This table gives calculated values, not measured ones: the maximum gap near the Fermi level and maximum atomic spin moment of 8 point defects in crystals that contain oxygen, obtained with MVS in VASP. All calculations use structures relaxed beforehand with r2SCAN.

```
crystal  crystal structure                      defect  max. gap near the Fermi level (eV)  max. spin moment of an atom (μB)
PbTiO3                P4mm  Rh-doped, cell of 40 atoms                                 1.4                             0.748
Li2O          antifluorite                     2.5% Cd                                 4.0                             0.196
Mg4NiO5               C2/m  Ga-doped, cell of 50 atoms                                 1.9                             1.541
MoO3                P2_1/c   P-doped, cell of 32 atoms                                 1.4                             0.520
GaInO3            P6_3/mmc  Hg-doped, cell of 40 atoms                                 1.8                             0.175
YCuO2                 R-3m  Ti-doped, cell of 28 atoms                                 2.3                             0.823
Zr3TiO8              I-42m  Bi-doped, cell of 24 atoms                                 2.1                             0.245
LiNbO3                 R-3  Hg-doped, cell of 40 atoms                                 3.7                             0.298
```

The maximum atomic spin moment ranges from 0.175 μB for Hg-doped GaInO3 to 1.541 μB for Ga-doped Mg4NiO5. Sorting by maximum gap near the Fermi level leaves the maximum atomic spin moment without a recognizable pattern.